This table covers 9 films with (100) faces and gives ionisation energy and minimum direct gap for each. The values come from HSEsol calculations run in VASP 6.6.1. PBEsol was used for the relaxation that preceded these calculations.

```
crystal          crystal structure              film  ionisation energy (eV)  minimum direct gap (eV)
HfTiO4(100)                     C2             4.9 Å                     9.2                    5.560
SiGeSn(100)                   C2/m  12.4 Å, H-capped                     4.8                    1.303
Si5Ge(100)                    Imm2   7.7 Å, H-capped                     5.2                    1.841
NaZnP(100)                  P4/nmm             6.0 Å                     4.3                    1.102
Al5As2P3(100)                 Imm2             3.9 Å                     6.4                    2.859
GaInP2(100)                 Pmn2_1             6.0 Å                     6.0                    2.178
Al2AsP(100)                 Pmn2_1             3.9 Å                     6.4                    2.790
GaInS2(100)                 Pmn2_1             3.8 Å                     6.2                    2.115
ZnHg2Te2Se(100)               Imm2             8.8 Å                     5.6                    1.382
```

Sort the rows by ionisation energy, and the minimum direct gap mostly rises along with it. Exceptions exist. Take GaInS2(100): its ionisation energy, 6.2 eV, is higher than that of GaInP2(100), 6.0 eV. Yet its minimum direct gap, 2.115 eV, is smaller than that of GaInP2(100), 2.178 eV. The minimum direct gap of HfTiO4(100) is the largest here, at 5.560 eV. That of NaZnP(100) is the smallest, at 1.102 eV.